Overview of density of states near the Fermi level, density and lattice parameter a in crystals of the CsCl type

For 11 crystals of the CsCl type, the density of states near the Fermi level, density and lattice parameter a were calculated with MS2 in GPAW. The results are given below.

```
crystal  DOS within 0.2 eV of the Fermi level (states/eV per atom)  density (g/cm³)  a (Å)
BaHg                                                           0.7             7.85   4.15
SrHg                                                           0.6             7.66   3.97
CaHg                                                           0.5             7.53   3.76
ScAg                                                           0.7             6.42   3.41
HfMo                                                           1.8            12.80   3.29
ScCu                                                           0.7             5.33   3.23
MgPd                                                           0.4             6.92   3.15
TiRu                                                           0.2             8.60   3.06
GaPd                                                           0.3            10.18   3.06
AlCu                                                           0.3             5.82   2.96
AlCo                                                           0.3             6.31   2.83
```

HfMo shows the highest density of states near the Fermi level in the table (1.8 states/eV per atom). The lowest density of states near the Fermi level belongs to TiRu (0.2 states/eV per atom). There is a positive tendency: where the density of states near the Fermi level is higher, the lattice parameter a is usually larger. One exception is HfMo compared with SrHg. Its density of states near the Fermi level of 1.8 states/eV per atom exceeds the 0.6 states/eV per atom of SrHg, while its lattice parameter a of 3.29 Å is smaller than the 3.97 Å of SrHg. ScCu and CaHg also run against the tendency. The density of states near the Fermi level of ScCu is higher, at 0.7 states/eV per atom compared with 0.5 states/eV per atom, but its lattice parameter a, 3.23 Å, is smaller than that of CaHg (3.76 Å). Moving down the group in CaHg 0.5 states/eV per atom, SrHg 0.6 states/eV per atom, BaHg 0.7 states/eV per atom, the density of states near the Fermi level grows steadily.